Here are 10 crystals that contain lead, each with its shear modulus, density of states near the Fermi level and elastic constant C11 as calculated with PBEsol in the unnamed plane-wave code. Whether every one of these crystals can actually be made is beyond what these calculations show. Some exist only on paper.

| crystal | structure | shear modulus (GPa) | DOS within 0.2 eV of the Fermi level (states/eV per atom) | C11 (GPa) |
|---|---|---|---|---|
| NbPbO3 | cubic perovskite | 33.74 | 0.40 | 348 |
| TiRuPb2O6 | P4/mmm | 79.87 | 0.37 | 304 |
| PtPbTeSe | P4/mmm | 31.57 | 0.42 | 140 |
| AgPbAs | P4_2/mmc | 9.01 | 0.25 | 113 |
| LiPbN | P4_2/mmc | 10.94 | 0.24 | 107 |
| CdPbSe2 | P4/mmm | 27.08 | 0.17 | 95 |
| ZnCu2PbS4 | I-42m | 24.58 | 0.29 | 93 |
| Ge3Pb2C | P3m1 | 24.91 | 0.20 | 92 |
| Pb4Bi2O | I4/mmm | 13.53 | 0.24 | 92 |
| LiPbP | P4_2/mmc | 8.54 | 0.20 | 70 |

Of all entries, PtPbTeSe has the highest density of states near the Fermi level (0.42 states/eV per atom) and CdPbSe2 the lowest density of states near the Fermi level (0.17 states/eV per atom). There is a clear tendency here. Where the elastic constant C11 is higher, the density of states near the Fermi level is usually higher too. CdPbSe2 and Pb4Bi2O go against this. CdPbSe2 has the higher elastic constant C11 (95 GPa against 92 GPa), yet its density of states near the Fermi level is lower (0.17 states/eV per atom against 0.24 states/eV per atom). LiPbN and ZnCu2PbS4 break the pattern too. With 107 GPa, LiPbN has the higher elastic constant C11 of the two, while ZnCu2PbS4 has 93 GPa. Even so, LiPbN has the lower density of states near the Fermi level: 0.24 states/eV per atom, compared with 0.29 states/eV per atom for ZnCu2PbS4. Crystals that contain oxygen (3 of them) average 0.34 states/eV per atom in density of states near the Fermi level, against 0.25 states/eV per atom for the remainder.